Computed band gaps of crystals of space group Pmm2 that contain oxygen

The band gaps given here for 9 crystals of space group Pmm2 that contain oxygen were obtained by calculation, using LDA as implemented in GPAW 26.7.0. The calculations use structures that had first been relaxed with PBE. The mean atomic mass in the table is not a result of the calculations. It follows directly from the chemical formula.

```
crystal     band gap (eV)  mean atomic mass (u)
ZrTiPb2O6             2.3                 64.95
BaSrZrSnO6            3.0                 53.09
ZrHf2TiO8             2.2                 52.01
Ba3Ti2SnO9            1.9                 51.36
TaNbO5                2.0                 50.55
WMoO6                 0.0                 46.97
BaSrTi2O6             1.8                 41.67
MoTeO6                0.0                 39.94
Nb2O5                 1.3                 37.97
```

The 3 crystals that contain zirconium have a mean band gap of 2.5 eV, and the others one of 1.2 eV. In most cases, a crystal whose mean atomic mass is higher also has a band gap that is larger, although there are exceptions. Not every pair follows the trend. WMoO6, whose mean atomic mass is higher than that of Nb2O5 (46.97 u versus 37.97 u), has a band gap of 0.0 eV, which is smaller than the 1.3 eV found for Nb2O5.

Whether each of these crystals can be made is not something these calculations can show. Some exist only on paper.